Calculated distance to the site's neighbours, maximum gap near the Fermi level and change in volume per atom of point defects in crystals that contain hafnium

This table holds calculated values of the distance to the site's neighbours, maximum gap near the Fermi level and change in volume per atom for 6 point defects in crystals that contain hafnium, obtained with r2SCAN in the unnamed plane-wave code.

| crystal | crystal structure | defect | mean distance to neighbours (Å) | max. gap near the Fermi level (eV) | change in volume (%) |
|---|---|---|---|---|---|
| ZrHf2Ni4Sb4 | I-42m | Rh-doped, cell of 44 atoms | 2.6616 | 0.7 | 0.828 |
| Hf3N4 | I-43d | La-doped, cell of 28 atoms | 2.4914 | 1.3 | 4.476 |
| Sr2HfSnO6 | C2/m | 16.7% F | 2.3074 | 2.5 | 9.133 |
| ThHf2O6 | P-31m | 5.56% N | 2.2485 | 2.9 | 0.706 |
| HfSnO4 | P-42_1m | In-doped, cell of 24 atoms | 2.1513 | 3.2 | 0.992 |
| SrHfTiPbO6 | Pmm2 | Ni-doped, cell of 40 atoms | 1.9024 | 1.6 | -3.831 |

The maximum gap near the Fermi level is largest for In-doped HfSnO4, at 3.2 eV, and smallest for Rh-doped ZrHf2Ni4Sb4, at 0.7 eV. In most cases, a crystal with a larger distance to the site's neighbours has a smaller maximum gap near the Fermi level. The tendency does not hold for ThHf2O6 with 5.56% N and Ni-doped SrHfTiPbO6. With 2.2485 Å against 1.9024 Å, ThHf2O6 with 5.56% N has the larger distance to the site's neighbours, yet its maximum gap near the Fermi level is larger: 2.9 eV against 1.6 eV.